Calculated Fermi velocities of crystals that contain hafnium

For 10 crystals that contain hafnium, the Fermi velocities were calculated with SCAN, using VASP. The results are gathered in the table below. Before these calculations, the structures had been relaxed with another method, PBE. The mean atomic mass follows from the formula alone, so it is not among the calculated results.

| crystal | structure | mean atomic mass (u) | mean Fermi velocity (×10⁵ m/s) |
|---|---|---|---|
| BaHfBiSb | R3m | 161.6 | 5.8 |
| YHf2Ta | Pmm2 | 156.7 | 2.9 |
| BaHfBiAs | R3m | 149.9 | 5.8 |
| BaHfBiP | R3m | 138.9 | 5.3 |
| HfWC2 | P-6m2 | 96.6 | 7.3 |
| HfTaC2 | P-6m2 | 95.9 | 6.5 |
| HfSiGe2 | P-4m2 | 88.0 | 3.4 |
| HfMoP2 | Imm2 | 84.1 | 3.1 |
| HfNbC2 | P-6m2 | 73.9 | 3.2 |
| HfAl3 | I4/mmm | 64.9 | 6.9 |

In this table the Fermi velocity and the mean atomic mass show no clear relation to each other.